# Table of band gap and volume per atom for crystals that contain scandium

The band gap and volume per atom given here for 11 crystals that contain scandium were calculated, with LDA as the method and GPAW as the code.

| crystal | band gap (eV) | volume per atom (Å³) |
|---|---|---|
| LiScO2 (I4_1/amd) | 3.876 | 9.68 |
| Sc2InN3 (C2/m) | 0.779 | 11.28 |
| ScInO3 (R-3) | 3.425 | 11.73 |
| Sc2Ti2O7 (C2/m) | 3.674 | 12.57 |
| ScNbPb2O6 (Amm2) | 2.702 | 13.22 |
| Sc4Co7Ge6 (Im-3m) | 0.000 | 13.25 |
| ScN (zinc blende) | 2.303 | 13.74 |
| ScVSi2 (Pmn2_1) | 0.000 | 14.68 |
| ScGa3 (Cu3Au type) | 0.000 | 16.09 |
| ScPt (CsCl type) | 0.000 | 16.85 |
| ScAlCdAg (F-43m) | 0.000 | 17.58 |

ScAlCdAg has the largest volume per atom in the table, 17.58 Å³, and LiScO2 the smallest, 9.68 Å³. As a rule, the volume per atom tends to be smaller where the band gap is larger. Against the tendency, the volume per atom of Sc2Ti2O7 is larger than that of Sc2InN3 (12.57 Å³ against 11.28 Å³), even though Sc2Ti2O7 has the larger band gap (3.674 eV against 0.779 eV). The 4 crystals that contain oxygen have a mean volume per atom of 11.80 Å³, the others one of 14.78 Å³.